Using PBE+D3 in SIESTA 5.4.2, we computed the density and mean nearest-neighbour distance of 14 crystals that contain gallium. The table summarizes what came out. Unlike the other columns, the mean atomic mass needs no calculation, since the formula alone determines it.

```
crystal    structure  density (g/cm³)  mean nearest-neighbour distance (Å)  mean atomic mass (u)
GaInSb2        F-43m              5.4                               2.7443                107.02
AlGa3Sb4        P3m1              5.0                               2.6847                 90.40
AlGa4As4P      I-4m2              4.6                               2.4545                 63.65
AlGa3P4         P3m1              3.6                               2.3825                 45.01
GaIn2As3       I-4m2              5.3                               2.5920                 87.35
Ga2SeS        P6_3mc              4.4                               2.4335                 62.62
GaInSe2        P-6m2              5.1                               2.5801                 85.62
GaIn2Sb3          Cm              5.5                               2.7564                110.77
Ga3In2Sb5         C2              5.4                               2.7236                104.76
GaAlP2         P-4m2              3.2                               2.3777                 39.66
Ga4Se3S         P3m1              4.6                               2.4594                 68.48
GaIn2As3          Cm              5.3                               2.5620                 87.35
GaInAs2        P-4m2              5.2                               2.5509                 83.60
SrGaSnH         P3m1              5.2                               2.2025                 69.27
```

Sorting by mean nearest-neighbour distance and by mean atomic mass gives broadly similar orders, since crystals with a larger mean nearest-neighbour distance tend to have a higher mean atomic mass. A counterexample: Ga2SeS (mean nearest-neighbour distance 2.4335 Å, mean atomic mass 62.62 u) and SrGaSnH (mean nearest-neighbour distance 2.2025 Å, mean atomic mass 69.27 u). The mean nearest-neighbour distance of Ga2SeS is larger, yet its mean atomic mass is lower.